### The Young's modulus, Debye temperature and Poisson's ratio of crystals of three elements

For 15 crystals of three elements, the Young's modulus, Debye temperature and Poisson's ratio were calculated with MACE-MPA-0 in MACE, and the results are collected in the following table.

```
crystal	Young's modulus (GPa)	elastic Debye temperature (K)	Poisson's ratio
Hf2Ta3N5 (R-3m)	209.79	344.58	0.39
SrCaO2 (P-3m1)	122.54	446.70	0.28
AlCoCu (Imma)	151.66	422.18	0.33
Co2RhRu (R-3m)	324.13	495.49	0.27
AlInS3 (R-3c)	65.48	304.29	0.36
Cd4SO3 (Pm-3m)	109.75	321.42	0.34
LaCo3Ni2 (Cmmm)	122.30	322.34	0.34
Sc2TeO6 (R-3)	88.44	417.56	0.16
ZrTaAl4 (Imma)	181.36	437.39	0.27
Si5GeC4 (I-4m2)	223.42	713.44	0.28
Nb3V2N5 (Cm)	348.93	651.78	0.32
LaLuO3 (P6_3/mmc)	141.34	354.74	0.31
TiRu2Sn (Heusler)	305.32	460.73	0.28
Ga2GeS (I-42d)	60.59	266.86	0.32
FeCo2Pd (P2_1/m)	124.07	319.14	0.37
```

The Debye temperature ranges from 266.86 K for Ga2GeS to 713.44 K for Si5GeC4. Crystals with a higher Debye temperature tend to have a higher Young's modulus as well.

Comparison of SrCaO2 with Hf2Ta3N5 shows a departure from this pattern. The Debye temperature of SrCaO2 is higher (446.70 K compared with 344.58 K), whereas its Young's modulus is lower (122.54 GPa compared with 209.79 GPa). Sc2TeO6 and FeCo2Pd constitute a further case in which the tendency is not obeyed. Despite the higher Debye temperature of Sc2TeO6 (417.56 K, as against 319.14 K), the Young's modulus calculated for Sc2TeO6, 88.44 GPa, is lower than the 124.07 GPa of FeCo2Pd. Averaged over the 3 crystals that contain sulfur, the Debye temperature amounts to 297.52 K. For the rest of the table the corresponding mean is 448.84 K.